Below are 10 crystals that contain selenium. The volume per atom and density in the table come from MACE-MPA-0 calculations run in MACE 0.3.16. The calculations do not produce the mean atomic mass. It is taken from the formula.

| crystal | structure | volume per atom (Å³) | mean atomic mass (u) | density (g/cm³) |
|---|---|---|---|---|
| Mg2HgTe2Se | P3m1 | 33.5 | 97.2 | 4.824 |
| Sn4PbTe4Se | I4/mmm | 32.2 | 127.1 | 6.557 |
| ZnHgTeSe | R3m | 30.2 | 118.1 | 6.485 |
| Pb4TeSeS2 | C2/m | 30.0 | 137.4 | 7.607 |
| Cd2Pb3Se5 | C2/m | 27.6 | 124.1 | 7.469 |
| ZnCdSe2 | I-42d | 26.8 | 83.9 | 5.207 |
| Cd2Cu2Ag2GeSnSe8 | C2 | 26.4 | 86.9 | 5.472 |
| La4Se3O4 | Amm2 | 21.1 | 77.9 | 6.133 |
| MgMnSeO | Cm | 15.9 | 43.6 | 4.557 |
| Li6SeC | P-6m2 | 13.0 | 16.6 | 2.116 |

The extremes of the density are Pb4TeSeS2 at 7.607 g/cm³ and Li6SeC at 2.116 g/cm³. There is a tendency for the mean atomic mass to be higher where the density is higher.

The trend breaks for La4Se3O4 and Mg2HgTe2Se. Although La4Se3O4 has the higher density of the two (6.133 g/cm³ and 4.824 g/cm³), its mean atomic mass is lower, at 77.9 u against 97.2 u. Density is mean atomic mass divided by volume per atom. For Mg2HgTe2Se the mean atomic mass is higher than for La4Se3O4, but the volume per atom is 33.5 Å³ against 21.1 Å³, and that is enough to make Mg2HgTe2Se the less dense crystal. The 3 crystals that contain lead have a mean density of 7.211 g/cm³, against 4.971 g/cm³ for the rest.